In this experiment 7 crystals that contain sulfur were calculated with revPBE+D3(BJ) in SIESTA, and their effective hole mass and effective electron mass are set out below. Only the mean atomic mass is not a computed value. It is given by the formula of each crystal.

```
crystal,structure,hole mass (mₑ),electron mass (mₑ),mean atomic mass (u)
Al8Te2Se3S3,P3m1,0.311,0.65,50
ZnS,wurtzite,0.438,0.18,49
Ga8Te2Se3S3,P3m1,0.291,0.11,72
Cd5HgSe3S3,Pm,0.199,0.08,91
Cd5HgTeSe2S3,Pm,0.198,0.07,95
Cd5HgTe2SeS3,Pm,0.174,0.07,99
Cd5HgTe3S3,Pm,0.165,0.07,103
```

Dividing the table by whether the crystals contain cadmium gives a mean effective electron mass of 0.07 mₑ for the 4 that do and 0.31 mₑ for those that do not. The effective electron mass and the mean atomic mass broadly run against each other: crystals whose effective electron mass is larger mostly have a lower mean atomic mass. A departure from this is found for Al8Te2Se3S3 and ZnS. Although the effective electron mass of Al8Te2Se3S3 is larger (0.65 mₑ versus 0.18 mₑ), its mean atomic mass is higher (50 u versus 49 u).